Calculated mean nearest-neighbour distance and band gap of films with (11-20) faces

Calculations with r2SCAN in VASP gave the mean nearest-neighbour distance and band gap of 14 films with (11-20) faces, which are listed here.

\begin{tabular}{lrrrr}
\hline
crystal & crystal structure & film & mean nearest-neighbour distance (Å) & band gap (eV) \\
\hline
Al2O3(11-20) & R3m & 4.5 Å & 1.763 & 3.60 \\
HfTaN2(11-20) & P-6m2 & 4.5 Å & 2.039 & 0.00 \\
WN(11-20) & WC type & 5.7 Å & 2.106 & 0.00 \\
SrZrO2(11-20) & R3m & 3.6 Å & 2.186 & 0.00 \\
Hf2CN(11-20) & R-3m & 4.8 Å & 2.208 & 0.00 \\
Ca2N(11-20) & R-3m & 9.0 Å & 2.289 & 0.00 \\
MoP(11-20) & WC type & 6.4 Å & 2.402 & 0.00 \\
CaZn2P2(11-20) & P-3m1 & 8.0 Å & 2.473 & 1.61 \\
NiSb(11-20) & NiAs type & 3.9 Å & 2.479 & 0.00 \\
PdSe(11-20) & NiAs type & 3.8 Å & 2.482 & 0.00 \\
PdTeSe(11-20) & P3m1 & 7.9 Å & 2.578 & 0.00 \\
AlSb(11-20) & wurtzite & 10.9 Å & 2.654 & 1.44 \\
SrZrPI(11-20) & R3m & 6.1 Å & 2.777 & 0.00 \\
HgCdTe2(11-20) & P3m1 & 6.9 Å & 2.787 & 1.72 \\
\hline
\end{tabular}

Within this set, the mean nearest-neighbour distance does not follow the band gap in any clear way. The largest mean nearest-neighbour distance in the table belongs to HgCdTe2(11-20), at 2.787 Å. The smallest mean nearest-neighbour distance belongs to Al2O3(11-20), at 1.763 Å.